For 7 crystals that contain germanium, the density, mean nearest-neighbour distance and formation energy were calculated with PET-OMAD-S using UPET 0.3.1, and the values are given below. Unlike the other columns, the mean atomic mass follows directly from the formula.

<table>
<tr><th>crystal</th><th>structure</th><th>density (g/cm³)</th><th>mean atomic mass (u)</th><th>mean nearest-neighbour distance (Å)</th><th>formation energy (eV/atom)</th></tr>
<tr><td>TaGe2</td><td>Fddd</td><td>11.4</td><td>109</td><td>2.628</td><td>−0.311</td></tr>
<tr><td>Zn3Pt4Ge3</td><td>P2/m</td><td>12.2</td><td>119</td><td>2.509</td><td>−0.410</td></tr>
<tr><td>Si3Ge3C2</td><td>P3m1</td><td>3.9</td><td>41</td><td>2.140</td><td>0.933</td></tr>
<tr><td>SiGe5P8</td><td>Pm</td><td>3.4</td><td>46</td><td>2.314</td><td>0.192</td></tr>
<tr><td>GeSiC2</td><td>C2/m</td><td>4.4</td><td>31</td><td>1.763</td><td>0.432</td></tr>
<tr><td>ZrTiSi2Ge2</td><td>F222</td><td>5.9</td><td>57</td><td>2.637</td><td>−0.580</td></tr>
<tr><td>Si11Ge</td><td>C2</td><td>2.6</td><td>32</td><td>2.354</td><td>0.002</td></tr>
</table>

Crystals with a larger mean nearest-neighbour distance tend to have a lower formation energy. An exception is found in TaGe2 and Zn3Pt4Ge3: the mean nearest-neighbour distance of TaGe2 is larger (2.628 Å against 2.509 Å), yet its formation energy is higher (−0.311 eV/atom against −0.410 eV/atom).